The table below lists the work function and energy above the bulk of 7 sheets that contain niobium, all calculated with PBE+D3(BJ) in VASP.

```
crystal            form  work function (eV)  energy above the bulk (J/m²)
NbW2Se2S4  single layer               5.546                          0.59
HfNb3S8        2 layers               5.377                          0.56
NbWO4          2 layers               7.204                          0.49
NbSnS4     single layer               5.646                          0.42
NbSnSe2S2      3 layers               5.397                          0.42
NbSn2Se6   single layer               5.402                          0.42
NbSbS4     single layer               5.573                          0.41
```

No crystal in the table exceeds the work function of NbWO4, which is 7.204 eV, and none falls below that of HfNb3S8, which is 5.377 eV. No clear tendency links the energies above the bulk to the work functions of these crystals.